# Elastic constant C44, lattice parameter a, bulk modulus and transverse speed of sound in crystals of space group Pm-3m that contain boron

For 8 crystals of space group Pm-3m that contain boron I computed the elastic constant C44, lattice parameter a, bulk modulus and transverse speed of sound using r2SCAN as implemented in VASP. The values are collected below.

| crystal | C44 (GPa) | a (Å) | bulk modulus (GPa) | transverse speed of sound (km/s) |
|---|---|---|---|---|
| Sc3InB | 55 | 4.69 | 82.66 | 3.8 |
| BaB6 | 115 | 4.27 | 149.62 | 5.7 |
| KB6 | 87 | 4.21 | 140.22 | 7.0 |
| SrB6 | 81 | 4.19 | 152.96 | 5.9 |
| YRh3B | 74 | 4.18 | 197.75 | 3.2 |
| EuB6 | 72 | 4.15 | 158.97 | 4.8 |
| CaB6 | 46 | 4.14 | 154.05 | 6.1 |
| YB6 | 41 | 4.09 | 179.62 | 4.9 |

In this set the lattice parameter a is smallest for YB6 (4.09 Å) and largest for Sc3InB (4.69 Å). I see the bulk modulus and the lattice parameter a moving in opposite directions in most cases: a crystal with a higher bulk modulus usually has a smaller lattice parameter a. An exception I find is YRh3B, whose bulk modulus (197.75 GPa) is higher than that of CaB6 (154.05 GPa) while its lattice parameter a (4.18 Å) is larger than that of CaB6 (4.14 Å). The lattice parameter a grows steadily along CaB6 4.14 Å, SrB6 4.19 Å, BaB6 4.27 Å.